## Minimum direct gap and mean nearest-neighbour distance, computed for single layers

Listed are 12 single layers. For each, minimum direct gap and mean nearest-neighbour distance were calculated with PBE, using GPAW.

```
crystal    minimum direct gap (eV)  mean nearest-neighbour distance (Å)
SnO2                           3.2                                2.115
BSb                            0.3                                2.149
Al4Se3S                        2.2                                2.420
CdPt3Se4                       0.5                                2.486
ZrTiSnS6                       0.9                                2.487
Ti3Se5S                        0.6                                2.500
LiGaBr4                        2.1                                2.579
InGe2SbS5                      0.9                                2.661
CaCdCl4                        4.1                                2.689
InCuTe2                        0.7                                2.811
BiAsTe2Se                      0.9                                2.934
SnBi2Te4                       1.0                                3.123
```

In this table, mean nearest-neighbour distance does not follow minimum direct gap in any clear way. Minimum direct gap ranges from 0.3 eV for BSb to 4.1 eV for CaCdCl4.